**Calculated Poisson's ratio, transverse speed of sound, Young's modulus and formation energy of crystals of space group Pmm2**

For 13 crystals of space group Pmm2, the table gives the Poisson's ratio, transverse speed of sound, Young's modulus and formation energy as we calculate them with MACE-MPA-0, using MACE.

```json
[
  {"crystal": "Mg2CdPb", "Poisson's ratio": 0.3988, "transverse speed of sound (km/s)": 1.112, "Young's modulus (GPa)": 22, "formation energy (eV/atom)": -0.055},
  {"crystal": "La6LuSc", "Poisson's ratio": 0.3231, "transverse speed of sound (km/s)": 1.429, "Young's modulus (GPa)": 34, "formation energy (eV/atom)": 0.047},
  {"crystal": "SnPbSeS", "Poisson's ratio": 0.3529, "transverse speed of sound (km/s)": 1.438, "Young's modulus (GPa)": 36, "formation energy (eV/atom)": -0.486},
  {"crystal": "TaZn2SbAs4", "Poisson's ratio": 0.3983, "transverse speed of sound (km/s)": 1.516, "Young's modulus (GPa)": 38, "formation energy (eV/atom)": -0.002},
  {"crystal": "MgCdSeS", "Poisson's ratio": 0.3492, "transverse speed of sound (km/s)": 2.025, "Young's modulus (GPa)": 43, "formation energy (eV/atom)": -0.979},
  {"crystal": "Fe3Co5", "Poisson's ratio": 0.3260, "transverse speed of sound (km/s)": 3.088, "Young's modulus (GPa)": 211, "formation energy (eV/atom)": -0.002},
  {"crystal": "Fe3Ni4Pd4Pt", "Poisson's ratio": 0.3062, "transverse speed of sound (km/s)": 2.801, "Young's modulus (GPa)": 218, "formation energy (eV/atom)": -0.092},
  {"crystal": "AgIrW2", "Poisson's ratio": 0.3635, "transverse speed of sound (km/s)": 2.157, "Young's modulus (GPa)": 226, "formation energy (eV/atom)": 0.279},
  {"crystal": "TaNbC2", "Poisson's ratio": 0.3730, "transverse speed of sound (km/s)": 2.884, "Young's modulus (GPa)": 241, "formation energy (eV/atom)": -0.232},
  {"crystal": "Al2GaBN4", "Poisson's ratio": 0.2687, "transverse speed of sound (km/s)": 5.311, "Young's modulus (GPa)": 295, "formation energy (eV/atom)": -0.938},
  {"crystal": "TaCrN2", "Poisson's ratio": 0.2750, "transverse speed of sound (km/s)": 3.606, "Young's modulus (GPa)": 371, "formation energy (eV/atom)": -0.691},
  {"crystal": "NiRu3", "Poisson's ratio": 0.2892, "transverse speed of sound (km/s)": 3.575, "Young's modulus (GPa)": 375, "formation energy (eV/atom)": 0.091},
  {"crystal": "ZrHfNb2N4", "Poisson's ratio": 0.2775, "transverse speed of sound (km/s)": 4.156, "Young's modulus (GPa)": 413, "formation energy (eV/atom)": -1.411}
]
```

The transverse speed of sound ranges from 1.112 km/s for Mg2CdPb to 5.311 km/s for Al2GaBN4. Crystals with a higher transverse speed of sound mostly have a higher Young's modulus as well. The tendency does not hold for Fe3Co5 and AgIrW2. Although Fe3Co5 has the higher transverse speed of sound of the two, 3.088 km/s against 2.157 km/s, its Young's modulus of 211 GPa is lower than the 226 GPa of AgIrW2. We split the table into the 3 crystals that contain nitrogen and the others. The mean transverse speed of sound is 4.358 km/s for the first group and 2.203 km/s for the second.